This table gives 8 crystals that contain silicon with their mean nearest-neighbour distance, formation energy and density, calculated in VASP with PBEsol. The mean atomic mass is fixed by the formula and is not a result of the runs.

```
crystal,structure,mean nearest-neighbour distance (Å),mean atomic mass (u),formation energy (eV/atom),density (g/cm³)
ZrWSi4,F222,2.550,64.57,-0.48,7.3
Ca2Hf2SiCl5,Immm,2.620,64.25,-1.57,4.8
Sr5Si3,I4/mcm,3.056,65.29,-0.43,3.5
ScAuSi,P-62m,2.608,90.00,-0.84,8.8
SiGeSn2S8,Imm2,2.336,49.55,-0.21,3.9
Hf6CoNi3Si6,Cm,2.429,92.15,-0.94,10.3
Si14GeC,P-42m,2.223,29.86,0.08,2.7
SiGe3C,R3m,2.163,51.60,0.46,4.8
```

Sr5Si3 has the largest mean nearest-neighbour distance at 3.056 Å. SiGe3C has the smallest mean nearest-neighbour distance at 2.163 Å. Formation energy tends to be lower where mean nearest-neighbour distance is larger. One exception: the mean nearest-neighbour distance of Sr5Si3 is larger than that of Hf6CoNi3Si6, 3.056 Å against 2.429 Å, yet its formation energy, -0.43 eV/atom, is higher than -0.94 eV/atom.